Using VASP 6.6.1, PBEsol calculations were carried out for 15 crystals of space group Cc. The table holds their calculated band gap and volume per atom. The mean atomic mass column followed directly from each formula and was not calculated. With PBEsol, calculated band gaps typically fall below measured values. Some of the crystals here exist only on paper, and the calculations did not indicate which of them can be made.

| crystal | band gap (eV) | volume per atom (Å³) | mean atomic mass (u) |
|---|---|---|---|
| RuWN2 | 0.000 | 10.4 | 78 |
| NaH3SeO5 | 3.666 | 11.6 | 18 |
| WSnO5 | 1.528 | 12.0 | 55 |
| PNO | 4.998 | 12.7 | 20 |
| AlSbAsP | 0.000 | 21.9 | 64 |
| Si2Ge3Sn | 0.353 | 23.6 | 65 |
| SrCaInPd2 | 0.000 | 23.7 | 91 |
| ScAgSeS | 1.549 | 24.8 | 66 |
| AlAgTeS | 1.293 | 24.9 | 74 |
| Cd2SeS | 0.749 | 26.5 | 84 |
| InCdAgSe3 | 0.000 | 27.7 | 95 |
| Si5GeSb8 | 0.000 | 28.4 | 85 |
| BaPCl | 0.618 | 29.5 | 68 |
| GaInSb2 | 0.000 | 31.6 | 107 |
| Cd4Te3Se | 0.484 | 32.7 | 114 |

The volume per atom mostly rose with the mean atomic mass across the table. An exception appeared between SrCaInPd2 and BaPCl. The mean atomic mass was 91 u for SrCaInPd2 and 68 u for BaPCl, but the volume per atom was 23.7 Å³ and 29.5 Å³, so the volume per atom of SrCaInPd2 was smaller. A further departure was recorded for RuWN2 relative to AlSbAsP. Its mean atomic mass was higher (78 u against 64 u), and its volume per atom was nevertheless smaller (10.4 Å³ against 21.9 Å³). The largest volume per atom in the table belonged to Cd4Te3Se (32.7 Å³), the smallest to RuWN2 (10.4 Å³).